# Data for crystals of space group P-4m2: calculated formation energy and minimum direct gap

Listed here are 9 crystals of space group P-4m2 with their formation energy and minimum direct gap. These are calculated values, obtained with r2SCAN+D3(BJ) in GPAW, not measurements. The mean atomic mass needs no calculation of this kind, since it is fixed by the formula of each crystal.

\begin{tabular}{lrrr}
\hline
crystal & mean atomic mass (u) & formation energy (eV/atom) & minimum direct gap (eV) \\
\hline
MgZnCl4 & 39 & -1.75 & 4.839 \\
MgAu2F12 & 43 & -1.34 & 1.819 \\
MgCdTe2 & 98 & -0.78 & 2.082 \\
ZnCdSe2 & 84 & -0.77 & 1.352 \\
GaAlP2 & 40 & -0.62 & 2.008 \\
ZnHgSe2 & 106 & -0.53 & 0.453 \\
ZnCdTe2 & 108 & -0.52 & 1.449 \\
HgCdTe2 & 142 & -0.36 & 0.406 \\
GaBP2 & 36 & -0.26 & 0.957 \\
\hline
\end{tabular}

Of the crystals listed, MgZnCl4 has the largest minimum direct gap, at 4.839 eV, and HgCdTe2 has the smallest minimum direct gap, at 0.406 eV. As a rule, crystals with a larger minimum direct gap have a lower formation energy, though the tendency is not strict.

One exception is MgCdTe2. Its minimum direct gap is larger than that of MgAu2F12 (2.082 eV against 1.819 eV), yet its formation energy is higher (-0.78 eV/atom against -1.34 eV/atom). The 3 crystals that contain magnesium have a mean minimum direct gap of 2.913 eV. For the others the mean is 1.104 eV.